### Change in volume per atom and substitution energy of point defects in crystals that contain phosphorus

Here are 13 point defects in crystals that contain phosphorus. We calculated their change in volume per atom and substitution energy with LDA, using CP2K 2026.2.

<table>
<tr><th>crystal</th><th>crystal structure</th><th>defect</th><th>change in volume (%)</th><th>substitution energy (eV)</th></tr>
<tr><td>P</td><td>Cmce</td><td>Se-doped, cell of 24 atoms</td><td>-1.5</td><td>0.85</td></tr>
<tr><td>MgSnAsP</td><td>I2_12_12_1</td><td>Ga-doped, cell of 32 atoms</td><td>-1.2</td><td>0.36</td></tr>
<tr><td>AlInP2</td><td>R3m</td><td>Sn-doped, cell of 28 atoms</td><td>-0.1</td><td>1.14</td></tr>
<tr><td>GaIn5As5P</td><td>P3m1</td><td>Ge-doped, cell of 36 atoms</td><td>-0.1</td><td>1.15</td></tr>
<tr><td>In3AgP2Se2</td><td>P-4m2</td><td>Si-doped, cell of 32 atoms</td><td>0.2</td><td>1.32</td></tr>
<tr><td>Al3AsPN</td><td>Imm2</td><td>Ge-doped, cell of 30 atoms</td><td>0.2</td><td>1.48</td></tr>
<tr><td>P3N5</td><td>Imm2</td><td>Si-doped, cell of 32 atoms</td><td>0.6</td><td>0.33</td></tr>
<tr><td>Al2PN</td><td>P3m1</td><td>Hg-doped, cell of 36 atoms</td><td>1.5</td><td>1.94</td></tr>
<tr><td>As4P</td><td>Cm</td><td>Sb-doped, cell of 30 atoms</td><td>1.8</td><td>0.25</td></tr>
<tr><td>CdSiP2</td><td>I-42d</td><td>Se-doped, cell of 32 atoms</td><td>2.2</td><td>2.79</td></tr>
<tr><td>Al3BAs2P2</td><td>P3m1</td><td>Si-doped, cell of 32 atoms</td><td>2.6</td><td>-0.69</td></tr>
<tr><td>GaIn3P4</td><td>P-43m</td><td>Pb-doped, cell of 32 atoms</td><td>2.7</td><td>1.68</td></tr>
<tr><td>CdP2</td><td>Pna2_1</td><td>Sn-doped, cell of 24 atoms</td><td>3.0</td><td>1.30</td></tr>
</table>

The change in volume per atom runs from -1.5 % for Se-doped P up to 3.0 % for Sn-doped CdP2. What about the change in volume per atom and the substitution energy? In this table I don't see a clear link between them.

All defects here carry no charge. The energies assume atoms are exchanged with the pure elements.